### Computed net spin moment per atom and density of states near the Fermi level of films that contain chromium

The following 8 films that contain chromium were calculated with LDA in CP2K 2026.2, and the table reports their net spin moment per atom and density of states near the Fermi level. Before these calculations, all structures were relaxed with PBEsol.

| crystal | crystal structure | film | net moment per atom (μB) | DOS within 0.2 eV of the Fermi level (states/eV per atom) |
|---|---|---|---|---|
| Ti8Cr4C3O3(110) | – | 7 Å, Cr at the surface | 0.000 | 1.3 |
| Ti2CrN3(001) | Immm | 17.5 Å | 0.000 | 0.8 |
| ZrCrCN(11-20) | P3m1 | 9.1 Å | 0.000 | 0.7 |
| Cr3B2(101) | P4/mbm | 5.1 Å | 0.055 | 0.9 |
| CrO2(100) | P4_2/mnm | 4.4 Å | 0.667 | 0.4 |
| CrSn2(0001) | P6_422 | 5.0 Å | 1.309 | 0.6 |
| Cr2SbAs(100) | Pmn2_1 | 3.6 Å | 1.377 | 0.5 |
| CrTe(10-10) | NiAs type | 10.5 Å | 1.876 | 0.6 |

A higher density of states near the Fermi level usually goes with a smaller net spin moment per atom in this table. A case that does not fit is the comparison of CrTe(10-10) (density of states near the Fermi level 0.6 states/eV per atom, net spin moment per atom 1.876 μB) with CrO2(100) (density of states near the Fermi level 0.4 states/eV per atom, net spin moment per atom 0.667 μB), where the higher density of states near the Fermi level is accompanied by a larger net spin moment per atom.